Calculated values of effective hole mass and density across crystals that contain sodium

What follows is a table of effective hole mass and density for 13 crystals that contain sodium, computed with VASP at the r2SCAN level.

| crystal | hole mass (mₑ) | density (g/cm³) |
|---|---|---|
| NaBiS2 (I4_1/amd) | 0.1 | 5.270 |
| NaCdSb (P4/nmm) | 0.2 | 5.177 |
| NaLiY2S4 (P-1) | 0.7 | 3.257 |
| NaAsNCl (R3m) | 0.7 | 3.832 |
| Na2Te (antifluorite) | 0.7 | 3.006 |
| K2Na2H4SeS3 (Cm) | 1.0 | 1.999 |
| Na2La2Si3O10 (I4/mmm) | 1.3 | 5.171 |
| NaAsNF (R3m) | 1.3 | 4.216 |
| Na2LaYO4 (C2/m) | 1.5 | 4.700 |
| NaCdBO3 (C2/c) | 1.6 | 4.541 |
| NaSbN2 (R-3m) | 1.8 | 5.762 |
| NaLiMg2F6 (Amm2) | 2.3 | 3.121 |
| NaPF4 (R-3m) | 3.3 | 3.044 |

Among the crystals listed, the highest density belongs to NaSbN2 (5.762 g/cm³) and the lowest density to K2Na2H4SeS3 (1.999 g/cm³). No clear trend connects the density with the effective hole mass here.